Ionisation energy, band gap and electron affinity of single layers: calculated values

The table lists the calculated ionisation energy, band gap and electron affinity of 13 single layers. All values were obtained with WC in SIESTA. All calculations start from structures relaxed earlier with PBEsol.

```
crystal        ionisation energy (eV)  band gap (eV)  electron affinity (eV)
NiPO3                            7.24          0.885                   6.356
MnPO3                            6.68          1.274                   5.404
MgNiBr3Cl                        6.19          0.908                   5.279
Sn3Se4S2                         6.09          0.884                   5.201
Bi2Sb2Te2SeS3                    5.94          1.052                   4.888
BiSbTeSe2                        5.71          0.908                   4.797
SiP                              5.60          1.684                   3.912
MoSe2                            5.45          1.603                   3.851
WMo3Se8                          5.42          1.601                   3.815
W3MoSe8                          5.34          1.667                   3.671
Si3As2P                          5.31          1.458                   3.849
WSe2                             5.30          1.759                   3.537
SiAs                             5.28          1.591                   3.693
```

Of all entries, WSe2 has the largest band gap (1.759 eV) and Sn3Se4S2 the smallest band gap (0.884 eV). As a tendency, the crystals with the larger band gaps have the smaller electron affinities. The tendency does not hold for SiP compared with SiAs. Although the band gap of SiP is larger, at 1.684 eV against 1.591 eV, its electron affinity of 3.912 eV is larger than the 3.693 eV of SiAs.